**Calculated Drude plasma energy and density for elemental crystals**

Listed here are 8 elemental crystals with their Drude plasma energy and density. These are calculated values, obtained with rev-vdW-DF2 in VASP, not measurements.

| crystal | structure | Drude plasma energy (eV) | density (g/cm³) |
|---|---|---|---|
| Ir | fcc | 10.480 | 22.189 |
| Ta | bcc | 8.964 | 16.731 |
| Ag | fcc | 9.142 | 10.423 |
| Ni | fcc | 7.070 | 9.162 |
| Nb | bcc | 9.165 | 8.572 |
| Zn | hcp | 9.133 | 7.337 |
| Ti | fcc | 5.994 | 4.702 |
| Li | bcc | 6.693 | 0.565 |

Among these crystals the density is highest for Ir and lowest for Li, with values of 22.189 g/cm³ and 0.565 g/cm³. As a rule, crystals with a higher density also have a higher Drude plasma energy, though the tendency is not strict. Ta and Nb show an exception. The density is higher for Ta (16.731 g/cm³, against 8.572 g/cm³ for Nb), yet the Drude plasma energy of Ta is lower: 8.964 eV against 9.165 eV.